### Computed ionisation energy, mean nearest-neighbour distance and band gap of sheets that contain selenium

The values below were calculated, not measured. They cover ionisation energy, mean nearest-neighbour distance and band gap for 8 sheets that contain selenium and were obtained with r2SCAN+D3(BJ)-ATM in the unnamed plane-wave code.

| crystal | form | ionisation energy (eV) | mean nearest-neighbour distance (Å) | band gap (eV) |
|---|---|---|---|---|
| WSeS | single layer | 5.57 | 2.45 | 1.841 |
| ZrHf2Se6 | 4 layers | 5.90 | 2.67 | 0.803 |
| MoSeS | 4 layers | 5.34 | 2.44 | 1.170 |
| Y2Te2Se | parallel, Te over Te | 6.15 | 2.97 | 1.256 |
| InSe | 2 layers | 5.92 | 2.64 | 1.515 |
| SnSe2 | single layer | 6.33 | 2.71 | 1.122 |
| MoTeSe | 3 layers | 5.05 | 2.59 | 1.142 |
| WMoSe4 | single layer | 5.43 | 2.53 | 1.592 |

A tendency showed between mean nearest-neighbour distance and ionisation energy: the two mostly rose together. MoTeSe and WSeS did not fit the tendency. MoTeSe had the larger mean nearest-neighbour distance, 2.59 Å against 2.45 Å, and still the lower ionisation energy, 5.05 eV against 5.57 eV. The largest mean nearest-neighbour distance was found for Y2Te2Se, at 2.97 Å. The smallest mean nearest-neighbour distance was that of MoSeS, at 2.44 Å.